We calculated the change in volume per atom and distance to the site's neighbours of 12 point defects in crystals that contain sulfur. The method was SCAN, and the program was VASP 6.6.1.

| crystal | crystal structure | defect | change in volume (%) | mean distance to neighbours (Å) |
|---|---|---|---|---|
| Cd3HgTe3S | Pm | I-doped, cell of 32 atoms | 1.53 | 3.07 |
| Pb5Se4S | Immm | 12.5% P | −1.96 | 2.92 |
| Rh3Bi2S2 | C2/m | 25% Sn | −2.06 | 2.73 |
| Zr3HfSi4S4 | I4mm | 25% As | 1.32 | 2.67 |
| Cd2SeS | P3m1 | 25% As | 1.04 | 2.65 |
| Zn2Cd5S7 | R3m | 14.3% As | 0.96 | 2.63 |
| ZrSn3S8 | R-3m | 12.5% Sb | 14.74 | 2.49 |
| Ni3S4 | Fd-3m | 16.7% Ga | 4.32 | 2.38 |
| WS3 | ReO3 type | Mo-doped, cell of 32 atoms | 0.12 | 2.33 |
| Ni3S2 | R32 | 25% Cl, −3% biaxial strain in the (0001) plane | 1.70 | 2.32 |
| PdPtS2 | Pmmm | 16.7% P | 0.08 | 2.28 |
| CsCSN | Pnma | 25% B | 0.57 | 1.32 |

We see no clear link between the distance to the site's neighbours and the change in volume per atom in these data. Of all crystals here, ZrSn3S8 with 12.5% Sb has the largest change in volume per atom. Its value is 14.74 %. The smallest change in volume per atom belongs to Rh3Bi2S2 with 25% Sn, with −2.06 %.